# Electron affinity, ionisation energy and band gap of films with (100) faces

The table below lists electron affinity, ionisation energy and band gap for 15 films with (100) faces, calculated with PBE in GPAW.

```
crystal          crystal structure             film  electron affinity (eV)  ionisation energy (eV)  band gap (eV)
SrZnPF(100)                 P4/nmm            6.1 Å                    3.06                    3.82            0.8
NaBiS2(100)                   Fdd2            8.1 Å                    3.09                    4.86            1.8
SiGe2(100)                   I-4m2  8.0 Å, H-capped                    3.34                    4.57            1.2
Si5Ge(100)                   I-4m2  5.9 Å, H-capped                    3.35                    4.83            1.5
TlBiSeS(100)                  C2/m           22.6 Å                    3.56                    4.19            0.6
AlIn2SbAs2(100)               Imm2            8.7 Å                    3.95                    4.86            0.9
Na3PSe4(100)               P-42_1c           14.7 Å                    4.02                    5.39            1.4
GaCuS2(100)                 Pmn2_1            3.8 Å                    4.06                    5.19            1.1
Pb6SeS5(100)                  C2/m           19.2 Å                    4.10                    4.28            0.2
ZnCd2Se3(100)                I-4m2            6.4 Å                    4.12                    5.60            1.5
Bi2Se3(100)                   Pnma            5.8 Å                    4.49                    5.51            1.0
TiO2(100)                 P4_2/mnm            4.6 Å                    4.75                    7.96            3.2
ZrTiO4(100)                P-42_1m            7.2 Å                    4.90                    7.48            2.6
Al2GaAs3(100)                 Imm2            6.1 Å                    4.90                    5.25            0.4
VPO4(100)                      I-4            7.9 Å                    6.29                    6.75            0.5
```

Among these crystals the ionisation energy is highest for TiO2(100) (7.96 eV) and lowest for SrZnPF(100) (3.82 eV). A larger electron affinity mostly goes together with a higher ionisation energy in this table. Compared with NaBiS2(100), Pb6SeS5(100) has a larger electron affinity, 4.10 eV against 3.09 eV. Its ionisation energy, however, is lower: 4.28 eV against 4.86 eV. Another exception is found for Al2GaAs3(100) and ZnCd2Se3(100). Although Al2GaAs3(100) has the larger electron affinity (4.90 eV, against 4.12 eV for ZnCd2Se3(100)), its ionisation energy of 5.25 eV is lower than that of ZnCd2Se3(100), which is 5.60 eV. Of the crystals listed, 3 contain oxygen. Their mean ionisation energy is 7.40 eV, while that of the others is 4.86 eV.